## Computed values of maximum atomic spin moment, maximum shift of a host atom, maximum gap near the Fermi level and outward shift of the neighbours for point defects in crystals that contain arsenic

The following table contains calculated maximum atomic spin moment, maximum shift of a host atom, maximum gap near the Fermi level and outward shift of the neighbours for 7 point defects in crystals that contain arsenic. The calculations used PBEsol as implemented in VASP.

```
crystal    crystal structure                                                defect  max. spin moment of an atom (μB)  max. shift of a host atom (Å)  max. gap near the Fermi level (eV)  mean outward shift of neighbours (Å)
AlGa2AsP2               Imm2            Ga vacancy (next to 4 P), cell of 29 atoms                              0.08                            0.2                               1.235                                -0.160
Li6SbAsO8                 P2            Li vacancy (site 4 of 6), cell of 31 atoms                              0.22                            0.1                               3.045                                 0.065
Cs2NaAsO4             P2_1/m                          Na vacancy, cell of 31 atoms                              0.12                            0.5                               3.801                                 0.120
In4SbAs2P               Pmm2                          Sb vacancy, cell of 31 atoms                              0.07                            0.7                               0.214                                -0.281
NaAs3H2O9                P-1             H vacancy (site 2 of 2), cell of 29 atoms                              0.41                            0.1                               2.664                                 0.007
AlInAs2                  R3m  As vacancy (next to 3 Al and 1 In), cell of 27 atoms                              0.04                            1.1                               0.351                                -0.180
B6As                    R-3m                          As vacancy, cell of 55 atoms                              0.21                            0.2                               0.973                                 0.008
```

In general, the maximum atomic spin moment is smaller where the maximum shift of a host atom is larger. Although the Na vacancy in Cs2NaAsO4 has a larger maximum shift of a host atom than the Ga vacancy in AlGa2AsP2 (0.5 Å and 0.2 Å), its maximum atomic spin moment of 0.12 μB is larger than the 0.08 μB of the Ga vacancy in AlGa2AsP2.